We consider 10 crystals that contain cadmium. Their shear modulus, Debye temperature and density, given in the table, are results of PBEsol calculations carried out in Quantum ESPRESSO.

| crystal | structure | shear modulus (GPa) | elastic Debye temperature (K) | density (g/cm³) |
|---|---|---|---|---|
| Li2ZnCdAs2 | P-4m2 | 37 | 336.84 | 5.1 |
| CaCd2P2 | P-3m1 | 38 | 325.83 | 5.0 |
| Be3CdTe4 | P-43m | 28 | 260.22 | 5.4 |
| ZnCd2HgS4 | P-4m2 | 20 | 222.24 | 5.5 |
| Zn3CdTe4 | P-43m | 21 | 204.09 | 5.8 |
| CdSe | wurtzite | 15 | 179.00 | 5.6 |
| Ba3Zn2Cd | P-3m1 | 16 | 175.86 | 5.5 |
| CdTe | P6_422 | 17 | 173.00 | 6.5 |
| CdHgSeS | P3m1 | 15 | 169.09 | 6.6 |
| MgCdTe2 | P3m1 | 12 | 164.95 | 4.8 |

A higher shear modulus is generally accompanied by a higher Debye temperature in this table. One exception is CdTe. Its shear modulus of 17 GPa exceeds the 15 GPa of CdSe, while its Debye temperature, at 173.00 K, is lower than that of CdSe, at 179.00 K.

Calculations of this kind leave open whether every one of these crystals can be made, and some of them exist only on paper.